### Calculated band gaps for crystals that contain magnesium

For 19 crystals that contain magnesium, the band gaps were calculated with LDA using GPAW 26.7.0. The values are given below. All structures were relaxed with rev-vdW-DF2 before these calculations were carried out. The column with the mean atomic mass is derived from the formula, not from the calculated results.

```
crystal       structure  mean atomic mass (u)  band gap (eV)
MgPbSeS              Pm                    86          0.000
Mg2Zn2Te2SeS       P4mm                    68          0.000
MgPbS2            P-6m2                    74          0.000
Mg2Pb2Te2SeS       P4mm                   104          0.000
MgCuSe2            P4mm                    61          0.000
MgCuO2             P4mm                    30          0.000
Mg2CdSn5O8           Pm                    55          0.255
Mg2CdSnO4            Pm                    43          0.496
MgPbSe2            P3m1                    97          0.735
MgCdS2            P-6m2                    50          0.885
MgGeSn2O4            Cm                    50          1.093
MgSn2O3          P4/nmm                    52          1.156
MgGe2SnO4            Cm                    44          1.213
MgSnO2           P2_1/m                    44          1.797
MgHf2GeO6            R3                    55          2.943
MgSnF4           Pmn2_1                    37          3.557
MgGeF4           Pmn2_1                    29          4.000
MgO           rock salt                    20          4.609
MgCl2         CdI2 type                    32          5.096
```

Mean atomic mass and band gap run roughly against each other: the crystals with a higher mean atomic mass mostly have a smaller band gap. An exception is found for MgHf2GeO6 and MgCuO2: MgHf2GeO6 has the higher mean atomic mass of the two (55 u against 30 u), yet its band gap is larger (2.943 eV against 0.000 eV). The 5 crystals that contain selenium have a mean band gap of 0.147 eV. For the remaining crystals it is 1.936 eV.

With LDA, calculated band gaps tend to come out smaller than the measured values.